Minimum direct gap, formation energy and maximum zone-centre phonon frequency without LO shift of crystals that contain lead: calculated values

Using CP2K 2026.2 and LDA, we determined the minimum direct gap, formation energy and maximum zone-centre phonon frequency without LO shift of 14 crystals that contain lead. The table summarizes these results. The mean atomic mass in the table was obtained directly from the formula and not from the calculations.

| crystal | mean atomic mass (u) | minimum direct gap (eV) | formation energy (eV/atom) | max. phonon at Γ, no LO shift (cm⁻¹) |
|---|---|---|---|---|
| Si2PbC3 (I-4m2) | 50 | 1.428 | 0.426 | 776 |
| Si3PbC4 (P3m1) | 42 | 2.443 | 0.339 | 915 |
| Si5Sn2Pb (P-42m) | 73 | 0.177 | 0.195 | 433 |
| ZnPbTeSe (R3m) | 120 | 1.174 | -0.296 | 199 |
| CdPbSeS (Pmm2) | 108 | 1.101 | -0.383 | 244 |
| Pb2SeS (P3m1) | 131 | 0.849 | -0.398 | 161 |
| Pb2TeSe (R-3m) | 155 | 0.293 | -0.436 | 127 |
| CdSn2PbS4 (C2/m) | 86 | 0.515 | -0.531 | 241 |
| HgPbI4 (R-3m) | 153 | 1.589 | -0.797 | 134 |
| ZnPbI4 (R-3m) | 130 | 1.938 | -0.883 | 160 |
| CdPbI4 (P3m1) | 138 | 2.080 | -0.946 | 143 |
| TiSnPb2O6 (Pmm2) | 68 | 2.145 | -2.057 | 719 |
| CaPbO3 (R-3) | 59 | 2.112 | -2.078 | 557 |
| PbZrO3 (P4mm) | 69 | 2.441 | -2.729 | 579 |

A higher mean atomic mass was, as a rule, accompanied by a lower maximum zone-centre phonon frequency without LO shift. One deviation concerned CdPbSeS and CdSn2PbS4. Although CdPbSeS had the higher mean atomic mass, with 108 u against 86 u, its maximum zone-centre phonon frequency without LO shift (244 cm⁻¹) was higher than that of CdSn2PbS4 (241 cm⁻¹). The highest maximum zone-centre phonon frequency without LO shift in the table was found for Si3PbC4, at 915 cm⁻¹, and the lowest for Pb2TeSe, at 127 cm⁻¹.